Table of maximum atomic spin moment and gap between filled and empty levels, point defects in crystals that contain scandium

Calculations with PBE in SIESTA were carried out for 14 point defects in crystals that contain scandium. The table gives the resulting maximum atomic spin moment and gap between filled and empty levels. Prior to these calculations, all structures had been relaxed using r2SCAN.

```
crystal       crystal structure                                      defect  max. spin moment of an atom (μB)  gap between filled and empty levels (eV)
Sc2Ti2O7                   C2/m                                      25% Mg                              0.16                                      0.00
ScAlIn2O6                 P-6m2                   N-doped, cell of 30 atoms                              0.70                                      1.46
ScAlGa2In2N6                 Cm                   C-doped, cell of 36 atoms                              0.44                                      0.00
KMgScN2                   P-4m2                Mg vacancy, cell of 39 atoms                              0.30                                      0.00
ScInSi2O7                    C2                  Sn-doped, cell of 44 atoms                              0.37                                      0.14
Y3ScO6                       R3                  Ba-doped, cell of 30 atoms                              0.22                                      0.00
LuScSi2O7                    C2                  Cl-doped, cell of 33 atoms                              0.59                                      0.00
Sc3AlGa2N6                   Cm  Ga vacancy (site 2 of 2), cell of 35 atoms                              0.71                                      0.05
ScAlO3                     Pnma                                      25% Hf                              0.29                                      0.00
ScInCdO4                    R3m                Cd vacancy, cell of 48 atoms                              0.46                                      0.02
Y2Sc4O9                      R3  Sc vacancy (5-fold site), cell of 59 atoms                              0.47                                      0.42
ScAlN2                       Cm                  Mg-doped, cell of 24 atoms                              0.36                                      0.04
Sc2AlGaO6                    Cm                                      25% Mg                              0.59                                      0.10
LaScSi2O7                    C2                Si vacancy, cell of 32 atoms                              0.94                                      0.82
```

Although the maximum atomic spin moment is almost identical for N-doped ScAlIn2O6 and the Ga vacancy in Sc3AlGa2N6, at 0.70 μB and 0.71 μB, their gap between filled and empty levels differs markedly: 1.46 eV against 0.05 eV. In most cases, a crystal with a larger maximum atomic spin moment also has a larger gap between filled and empty levels. The tendency does not hold for Cl-doped LuScSi2O7 and Sn-doped ScInSi2O7. Although the maximum atomic spin moment of Cl-doped LuScSi2O7 is larger (0.59 μB, compared with 0.37 μB), its gap between filled and empty levels of 0.00 eV is smaller than the 0.14 eV of Sn-doped ScInSi2O7.